This table holds defect formation energy and density of states near the Fermi level for 13 point defects in crystals that contain platinum, all calculated in GPAW 26.7.0 at the PBEsol level.

| crystal | crystal structure | defect | defect formation energy (eV) | DOS within 0.4 eV of the Fermi level (states/eV per atom) |
|---|---|---|---|---|
| NiPtTe2 | R3m | Ni-on-Te antisite (next to 3 Ni), cell of 28 atoms | 2.69 | 0.6 |
| HfPtSi2 | Pmn2_1 | Si-on-Pt antisite, cell of 32 atoms | 2.29 | 0.4 |
| In2Pt | antifluorite | Pt-on-In antisite, cell of 24 atoms | 2.23 | 0.4 |
| Pt10Si2SnPb | Pmmm | Sn-on-Si antisite, cell of 28 atoms | 2.03 | 0.2 |
| BaPtAs | P2_13 | As-on-Pt antisite, cell of 24 atoms | 1.27 | 0.5 |
| Pt3Se4S2 | C2/m | Pt-on-S antisite, cell of 27 atoms | 0.58 | 0.2 |
| Al3Cu3AgPt5 | P2/m | Ag-on-Cu antisite (next to 2 Ag, 4 Al and 6 Pt), cell of 24 atoms | 0.56 | 0.2 |
| PtSe2 | CdI2 type | Pt-on-Se antisite, cell of 27 atoms | 0.15 | 0.3 |
| Ti2AuPt | P4/mmm | Pt-on-Ti antisite, cell of 32 atoms | 0.10 | 1.1 |
| Zr2TiPtSi4 | Pm | Zr-on-Ti antisite, cell of 32 atoms | 0.04 | 0.5 |
| Pd3Pt | Cu3Au type | Pd-on-Pt antisite, cell of 32 atoms | 0.02 | 1.6 |
| ZnAl2Ga2Pt | R3m | Pt-on-Ga antisite (4-fold site), cell of 24 atoms | −0.56 | 0.4 |
| Al8Cu2PtRu | C222 | Pt-on-Cu antisite (next to 8 Al and 2 Ru), cell of 36 atoms | −1.20 | 0.4 |

Sorting by defect formation energy gives no recognisable pattern in density of states near the Fermi level. Mean defect formation energy: −0.40 eV for the 3 crystals that contain aluminium, 1.14 eV for the rest. Defect formation energy is highest for the Ni-on-Te antisite in NiPtTe2, at 2.69 eV, and lowest for the Pt-on-Cu antisite in Al8Cu2PtRu, at −1.20 eV. The defect energies are for neutral defects, with atoms exchanged with the pure elements.